Calculated values of outward shift of the neighbours, defect formation energy, maximum atomic spin moment and maximum gap near the Fermi level are reported here for 13 scandium vacancies. They were obtained with the unnamed plane-wave code at the PBEsol level.

| crystal | crystal structure | defect | mean outward shift of neighbours (Å) | defect formation energy (eV) | max. spin moment of an atom (μB) | max. gap near the Fermi level (eV) |
|---|---|---|---|---|---|---|
| ScInN2 | Cm | Sc vacancy (site 2 of 3), cell of 35 atoms | 0.24 | 10.36 | 0.50 | 1.10 |
| ScAl2InN4 | I-4 | Sc vacancy, cell of 31 atoms | 0.39 | 9.13 | 0.17 | 1.09 |
| ScAlIn2O6 | P-6m2 | Sc vacancy, cell of 39 atoms | 0.07 | 13.53 | 0.48 | 1.69 |
| LaScO3 | Pnma | Sc vacancy, cell of 39 atoms | 0.11 | 13.66 | 0.27 | 3.88 |
| Sc2Si2O7 | C2/m | Sc vacancy, cell of 32 atoms | 0.40 | 14.43 | 0.38 | 4.45 |
| ScTaO4 | P2/c | Sc vacancy, cell of 23 atoms | 0.13 | 14.73 | 0.58 | 3.84 |
| Sc2AlGaO6 | Cm | Sc vacancy (6-fold site), cell of 29 atoms | 0.19 | 11.84 | 0.44 | 3.28 |
| ScAlO3 | R3c | Sc vacancy, cell of 39 atoms | 0.18 | 13.12 | 0.38 | 4.33 |
| SrSc2ZrO6 | Pmc2_1 | Sc vacancy, cell of 39 atoms | 0.14 | 12.96 | 0.58 | 3.23 |
| Sc3Zn2InO8 | Cm | Sc vacancy (site 1 of 3), cell of 27 atoms | 0.24 | 12.14 | 0.22 | 2.38 |
| Y2Sc4O9 | R3 | Sc vacancy (5-fold site), cell of 59 atoms | 0.34 | 11.37 | 0.34 | 3.04 |
| SrSc2O4 | Cmcm | Sc vacancy, cell of 41 atoms | 0.17 | 12.93 | 0.50 | 2.73 |
| Sc3Al2InN6 | P3m1 | Sc vacancy (site 3 of 3), cell of 47 atoms | 0.12 | 9.14 | 0.20 | 0.65 |

As a rule, though not in every case, the maximum gap near the Fermi level is larger for crystals whose defect formation energy is higher. The Sc vacancy in ScAlIn2O6 and the Sc vacancy in Sc2AlGaO6 provide a counterexample. The defect formation energy of the Sc vacancy in ScAlIn2O6 is higher (13.53 eV against 11.84 eV), but the maximum gap near the Fermi level of the Sc vacancy in ScAlIn2O6 is smaller (1.69 eV against 3.28 eV). Across the table, the maximum gap near the Fermi level is largest for the Sc vacancy in Sc2Si2O7 (4.45 eV) and smallest for the Sc vacancy in Sc3Al2InN6 (0.65 eV). Defect energies are reported for neutral defects, with atoms exchanged with the pure elements.